Table of work function and density of states near the Fermi level for films with (100) faces

For 12 films with (100) faces the calculated work function and density of states near the Fermi level are given below. The calculations used r2SCAN+rVV10 and were run in VASP. These calculations start from structures relaxed earlier with PBEsol.

```
crystal,crystal structure,film,work function (eV),DOS within 0.2 eV of the Fermi level (states/eV per atom)
Hf3C2N(100),C2/m,13.7 Å,2.9,0.21
SrAl4(100),–,"11 Å, Al at the surface",3.8,0.33
HgTe(100),I-4m2,5.9 Å,5.1,0.36
OsO2(100),rutile,8.9 Å,5.5,0.42
CuSe2(100),Pnnm,15.0 Å,5.2,0.44
Al2Ga13W6(100),–,"14 Å, Al at the surface",4.6,0.50
Al2NiPt(100),P2_1,4.7 Å,4.7,0.51
TiSi(100),–,"7 Å, Ti at the surface",4.0,0.59
NbNi3(100),Pmmn,8.4 Å,4.9,0.67
Ba3Al2Si2(100),Immm,8.5 Å,2.8,0.79
LuOs2Si2(100),I4/mmm,8.2 Å,4.8,0.80
YCo2Ge2(100),I4/mmm,3.9 Å,4.4,0.85
```

In this table I see no clear relation between work function and density of states near the Fermi level.